# Calculated band gap, effective hole mass and effective electron mass of crystals of four elements

The calculations covered 10 crystals of four elements. They were done in Quantum ESPRESSO with rev-vdW-DF2. The table records the band gap, effective hole mass and effective electron mass for each.

```
crystal     structure  band gap (eV)  hole mass (mₑ)  electron mass (mₑ)
WMoTe2S2           Cm          0.836           1.462               0.550
Ge2Bi2Te4S        R3m          0.450           0.847               0.204
GeBiSbTe4        P2/m          0.378           0.063               0.120
ZnPbNCl          P3m1          1.363           1.153               0.338
AlGa2BN4         P3m1          2.465           0.834               0.287
Ge7SnSe6S2         Pm          0.603           0.498               0.240
AlB3PN3         P-6m2          0.374           0.535               0.318
MoSiN2Cl4        Amm2          1.751           1.277               1.223
BiSbTe2S           Cm          0.552           0.272               0.192
MoSiBr4N2        Amm2          1.542           0.992               1.086
```

Effective hole mass and effective electron mass tended to rise together. A larger effective hole mass usually came with a larger effective electron mass. The tendency failed for Ge2Bi2Te4S and AlB3PN3. Ge2Bi2Te4S had a larger effective hole mass (0.847 mₑ against 0.535 mₑ). But its effective electron mass of 0.204 mₑ was smaller than the 0.318 mₑ of AlB3PN3. The 3 crystals that contain molybdenum had a mean effective hole mass of 1.244 mₑ. The others averaged 0.600 mₑ. Of all the crystals, WMoTe2S2 reached the largest effective hole mass: 1.462 mₑ. GeBiSbTe4 had the smallest effective hole mass: 0.063 mₑ. A calculation of this kind says nothing on whether a crystal can be made. Some of these are known only on paper.